# Band gaps of crystals that contain scandium

This table covers 10 crystals that contain scandium. Its columns give the band gaps. The numbers come from PBEsol calculations run in Quantum ESPRESSO 7.5. All structures had been relaxed in advance. That relaxation used PBE, a different method. The average atomic mass is given for reference. It follows from the formula of each crystal.

| crystal | band gap (eV) | mean atomic mass (u) |
|---|---|---|
| ScPdIr (Imma) | 0.0 | 114.53 |
| La2ScTiO6 (P4/mmm) | 0.0 | 46.66 |
| ScPt3 (Cu3Au type) | 0.0 | 157.55 |
| ScNbIr6B (F-43m) | 0.0 | 144.67 |
| Sc3In2N5 (I4/mmm) | 0.3 | 43.45 |
| Sc3Al2N5 (R-3m) | 0.4 | 25.89 |
| Sc3Al4InN8 (R-3m) | 1.4 | 29.35 |
| ScAl2GaN4 (P2/m) | 1.4 | 28.08 |
| ScGaIn2O6 (P-6m2) | 1.6 | 44.03 |
| YScF6 (P-3m1) | 5.7 | 30.98 |

The band gap and the mean atomic mass tend to move in opposite directions. Where the band gap is larger, the mean atomic mass is usually lower. A few crystals may not follow this. The trend has exceptions, and ScGaIn2O6 and Sc3Al2N5 are one example. ScGaIn2O6 has a larger band gap than Sc3Al2N5 (1.6 eV versus 0.4 eV). Still, the mean atomic mass of ScGaIn2O6 is higher (44.03 u versus 25.89 u).